**Computed maximum gap near the Fermi level, distance to the site's neighbours and change in volume per atom for point defects in crystals that contain aluminium**

PBEsol calculations performed in CP2K provide the maximum gap near the Fermi level, distance to the site's neighbours and change in volume per atom of the 8 point defects in crystals that contain aluminium collected here.

| crystal | crystal structure | defect | max. gap near the Fermi level (eV) | mean distance to neighbours (Å) | change in volume (%) |
|---|---|---|---|---|---|
| AlCuSe2 | I-42d | 10% Ag | 0.691 | 2.58 | 1.242 |
| AlIn3P4 | P-43m | Hg-doped, cell of 32 atoms | 0.806 | 2.54 | 1.118 |
| Al2AsP | P-4m2 | Ge-doped, cell of 32 atoms | 0.894 | 2.46 | 0.333 |
| Al2CdS4 | I-4 | 25% Si | 2.113 | 2.15 | 1.948 |
| Al4Sb3P | Cm | 16.7% Te | 0.395 | 2.76 | 0.200 |
| Al2GaAs3 | P3m1 | Sb-doped, cell of 24 atoms | 0.769 | 2.61 | 2.119 |
| AlN | wurtzite | 25% C | 2.466 | 2.01 | 4.203 |
| AlAgS2 | P3m1 | 12.5% Se | 1.398 | 2.50 | 2.447 |

A larger maximum gap near the Fermi level is, for most entries, accompanied by a smaller distance to the site's neighbours. Sb-doped Al2GaAs3 and AlCuSe2 with 10% Ag run counter to this tendency. With 0.769 eV, Sb-doped Al2GaAs3 has a larger maximum gap near the Fermi level than AlCuSe2 with 10% Ag with 0.691 eV, but a larger distance to the site's neighbours: 2.61 Å compared with 2.58 Å. The mean maximum gap near the Fermi level is 0.698 eV for the 3 crystals that contain phosphorus and 1.487 eV for all other crystals in the table.